Computed volume per atom and band gap for crystals of space group P-4

The table below lists the volume per atom and band gap of 14 crystals of space group P-4, as calculated with PBEsol in VASP. The mean atomic mass was determined from the chemical formula and not from the calculations.

| crystal | mean atomic mass (u) | volume per atom (Å³) | band gap (eV) |
|---|---|---|---|
| SrCa3Hf2Sn2O12 | 50 | 12.82 | 4.156 |
| Sr3CaHf2Sn2O12 | 54 | 13.17 | 4.110 |
| Si3SnO8 | 28 | 16.35 | 3.870 |
| La3Sc2Al2BiO12 | 48 | 11.82 | 2.967 |
| Sc3In5N8 | 51 | 15.01 | 1.391 |
| Hf3SnSe8 | 107 | 30.80 | 1.246 |
| AlCuTeS | 63 | 22.19 | 1.087 |
| ZnSiAsP | 50 | 20.01 | 1.077 |
| ZnGeAsP | 61 | 21.02 | 0.779 |
| AlGa3In4N8 | 50 | 13.16 | 0.576 |
| ZnSnAsP | 72 | 23.63 | 0.313 |
| InCuSeS | 72 | 22.40 | 0.000 |
| ZnCu2SnSe2S2 | 67 | 21.02 | 0.000 |
| Ti3SnTe8 | 107 | 27.42 | 0.000 |

The table showed a tendency for the mean atomic mass to be higher in crystals where the volume per atom was larger. Compared with SrCa3Hf2Sn2O12, Si3SnO8 had a larger volume per atom, 16.35 Å³ against 12.82 Å³, and yet a lower mean atomic mass, 28 u against 50 u, contrary to the tendency. ZnSiAsP and Sr3CaHf2Sn2O12 formed another exception. Even though ZnSiAsP showed a larger volume per atom than Sr3CaHf2Sn2O12 (20.01 Å³ and 13.17 Å³), the mean atomic mass calculated for ZnSiAsP, 50 u, was lower than the 54 u calculated for Sr3CaHf2Sn2O12. For the 4 crystals in the table that contain oxygen, the volume per atom averaged 13.54 Å³. The remaining crystals averaged 21.67 Å³.